Computed minimum direct gap and ionisation energy for films that contain antimony

The values in the table below are the minimum direct gap and ionisation energy of 17 films that contain antimony, calculated with LDA using CP2K. For the structures, I took the ones previously relaxed with r2SCAN.

```
crystal	crystal structure	film	minimum direct gap (eV)	ionisation energy (eV)
Al2GaInSbAs3(010)	Cm	8.3 Å	1.3	5.14
InSb(10-10)	wurtzite	11.9 Å	0.5	4.71
Na3SbS4(001)	I-43m	17.8 Å	1.8	6.17
AlInBSb3(010)	Cm	6.2 Å	0.4	4.97
GaIn2Sb3(010)	Imm2	13.5 Å	0.2	4.58
NaCdSb(010)	Pnma	4.7 Å	0.6	4.06
CaZn2Sb2(10-11)	P-3m1	6.8 Å	0.8	4.40
In3SbAsP(100)	Imm2	8.7 Å	0.5	4.82
Al2Ga3InSb6(010)	Cm	19.7 Å	0.4	4.72
BSbO4(110)	I4_1/amd	6.7 Å	1.4	8.26
Al2GaInSb4(010)	Cm	11.0 Å	0.7	4.87
Ga5Sb2As2P(11-20)	R3m	6.2 Å	0.3	5.07
In5Sb3P2(100)	Imm2	8.9 Å	0.9	4.97
CdSiSbN(11-20)	P3m1	5.9 Å	1.0	5.12
NaSbO3(11-20)	R-3	10.7 Å	2.0	7.14
In3SbAs2(100)	I-4m2	6.6 Å	0.6	4.82
GaInSb2(11-20)	R3m	4.5 Å	1.3	5.01
```

- The minimum direct gap ranges from 0.2 eV for GaIn2Sb3(010) up to 2.0 eV for NaSbO3(11-20).
- The minimum direct gap and the ionisation energy broadly go together here, so that a larger minimum direct gap usually comes with a higher ionisation energy.
- CaZn2Sb2(10-11) and Ga5Sb2As2P(11-20) go against the trend. With a minimum direct gap of 0.8 eV, CaZn2Sb2(10-11) lies above Ga5Sb2As2P(11-20) at 0.3 eV, while its ionisation energy is lower, at 4.40 eV against 5.07 eV.
- Averaged over the 3 crystals that contain sodium, the minimum direct gap is 1.5 eV, compared with 0.7 eV for the rest.